For this exercise, the Poisson's ratio, volume per atom and Debye temperature of 6 crystals of two elements were calculated with PBEsol, using SIESTA 5.4.2, and collected in the table below.

```
crystal,structure,Poisson's ratio,volume per atom (Å³),elastic Debye temperature (K)
PdTe,NiAs type,0.4091,21.337,190
Al3Ag,I4/mmm,0.3596,16.456,322
InN,rock salt,0.2442,12.831,505
Lu2C,R-3m,0.2687,19.878,248
GeTe,R3m,0.2132,26.971,276
AlP,NiAs type,0.2980,16.063,540
```

On the whole, the Debye temperature was lower where the volume per atom was larger. One exception was GeTe. Its volume per atom of 26.971 Å³ was larger than the 21.337 Å³ of PdTe, but its Debye temperature of 276 K was higher than the 190 K of PdTe. Reading down the column, we found the largest volume per atom for GeTe (26.971 Å³) and the smallest volume per atom for InN (12.831 Å³).